Table of effective hole mass and band gap for crystals that contain aluminium

For 9 crystals that contain aluminium I computed effective hole mass and band gap at the PBEsol level in Quantum ESPRESSO 7.5. The table gives the values. I derived the mean atomic mass from each formula. It is not a calculated result.

```
crystal      structure  hole mass (mₑ)  mean atomic mass (u)  band gap (eV)
ScAl3B4N8           Pm            0.94                 17.57           2.26
Al2B2PN3          P3m1            0.38                 18.57           0.74
Sc3Al3GaBN8         Pm            1.58                 25.53           2.40
Sc4Al3N7          Immm            0.42                 25.63           0.43
YSc3Al2O9         P3m1            2.11                 28.12           2.95
AlGa4N5            I-4            0.43                 37.59           2.18
Al2Ga9InN12         Cm            0.45                 40.18           1.96
GaAl3As4         I-42m            0.19                 56.29           1.35
AlBi3O6             R3            1.58                 74.99           2.18
```

Of all the crystals, YSc3Al2O9 has the largest effective hole mass, at 2.11 mₑ, and GaAl3As4 has the smallest, at 0.19 mₑ. As a rule, the effective hole mass is larger where the band gap is larger, though not in every case.

GaAl3As4 and Sc4Al3N7 are an exception. GaAl3As4 has the larger band gap (1.35 eV against 0.43 eV). Yet its effective hole mass is smaller, at 0.19 mₑ against 0.42 mₑ. Averaged over the 4 crystals that contain scandium, the effective hole mass is 1.26 mₑ, against 0.61 mₑ for the remaining ones.